### A table of elastic constant C11, Debye temperature, elastic constant C13 and mean nearest-neighbour distance for crystals that contain sulfur

The table below lists the elastic constant C11, Debye temperature, elastic constant C13 and mean nearest-neighbour distance of 10 crystals that contain sulfur, all calculated with PET-OMAD-S in UPET.

| crystal | structure | C11 (GPa) | elastic Debye temperature (K) | C13 (GPa) | mean nearest-neighbour distance (Å) |
|---|---|---|---|---|---|
| Ta3MoS6 | R3 | 201.0 | 405.3 | 117 | 2.423 |
| CuBS2 | I-42d | 183.7 | 538.6 | 93 | 2.014 |
| Zn4TeSeS2 | I-42m | 88.5 | 285.9 | 50 | 2.394 |
| BaCuSF | P4/nmm | 112.3 | 293.4 | 48 | 2.493 |
| Be3Cd3Se5S | P3m1 | 85.9 | 259.5 | 40 | 2.321 |
| Hg2SeS | P3m1 | 71.9 | 147.6 | 39 | 2.570 |
| MgZn3Te2S2 | P3m1 | 87.3 | 256.1 | 34 | 2.462 |
| MgCd3Te2S2 | R3m | 69.6 | 187.8 | 33 | 2.595 |
| Sn4S5 | I4/m | 88.0 | 237.0 | 31 | 2.701 |
| TiSF2 | P4/mmm | 232.5 | 547.9 | 24 | 2.033 |

A larger mean nearest-neighbour distance and a lower Debye temperature tend to go together in these crystals, even if not every crystal fits the pattern. One exception is worth pointing out: Ta3MoS6 has a larger mean nearest-neighbour distance than Be3Cd3Se5S (2.423 Å against 2.321 Å), but its Debye temperature is higher, 405.3 K compared with 259.5 K. The mean nearest-neighbour distance is largest for Sn4S5 (2.701 Å) and smallest for CuBS2 (2.014 Å).